## Formation energy, mean nearest-neighbour distance and minimum optical phonon frequency of crystals of space group Fm-3m

The table lists the formation energy, mean nearest-neighbour distance and minimum optical phonon frequency of 7 crystals of space group Fm-3m. All values were calculated with PBE in VASP.

| crystal | formation energy (eV/atom) | mean nearest-neighbour distance (Å) | min. optical phonon at Γ (cm⁻¹) |
|---|---|---|---|
| LaMg3 | −0.135 | 3.2487 | 160.98 |
| Ni3Pd | 0.119 | 2.5131 | 164.40 |
| BiF3 | −2.171 | 2.5040 | −140.97 |
| AlNi3 | −0.385 | 2.4561 | 180.63 |
| SrTi2SnO6 | −2.687 | 2.1355 | −172.16 |
| Ba2ZnSO6 | −1.678 | 2.0067 | −71.96 |
| WMoO6 | −1.990 | 1.9068 | −575.41 |

At the top of the range in minimum optical phonon frequency stands AlNi3, with 180.63 cm⁻¹. At the bottom stands WMoO6, with −575.41 cm⁻¹. Crystals with a higher minimum optical phonon frequency mostly have a higher formation energy as well. This is a tendency, not a strict rule. BiF3 is an exception. Its minimum optical phonon frequency is higher than that of WMoO6 (−140.97 cm⁻¹ against −575.41 cm⁻¹). Yet its formation energy, −2.171 eV/atom, is lower than that of WMoO6, −1.990 eV/atom. In the table, imaginary phonon frequencies are given as negative numbers. A negative entry indicates that the structure is not stable in this form.